# Ionisation energy, electron affinity and minimum direct gap of films with (11-20) faces

For 10 films with (11-20) faces, the ionisation energy, electron affinity and minimum direct gap were calculated with HSE06 using VASP 6.6.1, and the results are given below. The crystal structures used here had been relaxed beforehand with PBE.

```
crystal          crystal structure    film  ionisation energy (eV)  electron affinity (eV)  minimum direct gap (eV)
LiMgH3(11-20)                  R3c   9.9 Å                    6.10                   2.084                    4.451
MgGeN2(11-20)                 P3m1   6.5 Å                    5.88                   3.680                    2.201
Al4GaSb5(11-20)                R3m   8.8 Å                    5.21                   3.865                    1.786
WO3(11-20)                  P6/mmm  12.4 Å                    7.28                   6.149                    1.561
CaMg2Bi2(11-20)              P-3m1   4.8 Å                    4.81                   3.107                    1.707
AlN(11-20)                wurtzite   6.3 Å                    6.67                   2.704                    3.963
TiHgN2(11-20)                 P3m1   5.1 Å                    5.22                   2.865                    2.557
Cd2SeS(11-20)                  R3m   8.6 Å                    6.46                   4.039                    2.421
MgZnO2(11-20)                 P3m1   9.9 Å                    6.92                   3.252                    3.666
YAgF4(11-20)                  R-3m   7.9 Å                    7.55                   2.874                    4.738
```

The largest electron affinity in the table is found for WO3(11-20) (6.149 eV), the smallest for LiMgH3(11-20) (2.084 eV). Crystals with a larger minimum direct gap tend to have a smaller electron affinity. Against this tendency, the electron affinity of Cd2SeS(11-20) (4.039 eV) is larger than that of CaMg2Bi2(11-20) (3.107 eV), even though the minimum direct gap of Cd2SeS(11-20) (2.421 eV) is larger than that of CaMg2Bi2(11-20) (1.707 eV).